This table lists the density and volume per atom of 16 crystals that contain gallium. The values were calculated with PET-OMAD-S+D3(BJ) in UPET 0.3.1. The mean atomic mass follows from the formula alone. No calculation was needed for it.

```
crystal        structure  density (g/cm³)  mean atomic mass (u)  volume per atom (Å³)
Al2GaSb2As         I-4m2             4.73                  73.7                25.883
GaInAs2             P3m1             5.63                  83.6                24.676
Sc3GaN4             C2/m             5.16                  32.6                10.484
GaCuPCl       I2_12_12_1             4.27                  49.9                19.414
AlGa2BiN4             Pm             7.06                  53.9                12.685
GaSb         zinc blende             5.78                  95.7                27.485
LiGaS2             P-3m1             3.77                  35.2                15.513
Al3GaSb2As2           Pm             4.54                  68.0                24.884
GaAlN2             P-4m2             4.82                  31.2                10.743
Al3Ga2As3P2          R3m             3.98                  50.7                21.184
AgGaS2             I-42d             4.94                  60.4                20.313
GaIn4Sb2As3           Cm             5.84                  99.7                28.377
GaInSbP             P3m1             5.39                  84.3                25.985
GaInB2N4           P-42m             6.03                  32.8                 9.031
Sc2AlGaS6             R3             3.38                  37.9                18.593
Ga2O3               R-3c             6.50                  37.5                 9.584
```

The columns for mean atomic mass and volume per atom show a trend. The volume per atom mostly increases as the mean atomic mass increases. One exception can be seen when AlGa2BiN4 is compared with GaCuPCl. AlGa2BiN4 has the higher mean atomic mass, 53.9 u against 49.9 u. But its volume per atom is smaller, 12.685 Å³ against 19.414 Å³. The volume per atom ranges from 9.031 Å³ for GaInB2N4 to 28.377 Å³ for GaIn4Sb2As3. The mean atomic mass of Sc2AlGaS6 (37.9 u) is almost equal to that of Ga2O3 (37.5 u). Yet the volume per atom differs clearly, with 18.593 Å³ for Sc2AlGaS6 and 9.584 Å³ for Ga2O3. The mean volume per atom differs between two groups. It is 10.736 Å³ for the 4 crystals that contain nitrogen. It is 21.824 Å³ for the others.